This table gives elastic constant C33, transverse speed of sound and Young's modulus for 16 crystals of three elements. They were computed in VASP at the PBE level.

```
crystal,C33 (GPa),transverse speed of sound (km/s),Young's modulus (GPa)
Cs3Br2Cl (P-6m2),22.9,1.201,13
CdHg2Se3 (P3m1),70.8,1.435,38
MgCdTe2 (P3m1),59.0,1.644,33
MgCdTe2 (R3m),57.3,1.670,34
Cd3SnTe4 (P4/mmm),91.4,1.771,55
ZnSnCl6 (R-3),60.9,2.039,35
LuYO3 (P3m1),180.3,2.276,111
LaAsO4 (I4_1/amd),248.9,2.664,96
AlBSb2 (R3m),153.5,2.872,98
ScIn3O6 (P-3m1),198.9,2.907,134
ScInN2 (P-4m2),158.6,2.976,121
Al3SbAs2 (P3m1),121.9,3.039,88
Ga2InP3 (P6_3mc),155.8,3.124,103
AlInP2 (P3m1),146.3,3.211,95
HfTiN2 (P4/nmm),509.5,4.083,404
Sc3GaN4 (P4/mmm),345.4,5.376,339
```

Where the transverse speed of sound is higher, the Young's modulus is mostly higher too. The tendency does not hold for Al3SbAs2 and LuYO3. Although the transverse speed of sound of Al3SbAs2, 3.039 km/s, is higher than that of LuYO3, 2.276 km/s, its Young's modulus of 88 GPa is lower than the 111 GPa of LuYO3. Another case runs against the trend: AlInP2 has a higher transverse speed of sound than ScIn3O6 (3.211 km/s and 2.907 km/s), but the Young's modulus of AlInP2 is lower, with 95 GPa against 134 GPa. The transverse speed of sound is highest for Sc3GaN4 (5.376 km/s) and lowest for Cs3Br2Cl (1.201 km/s).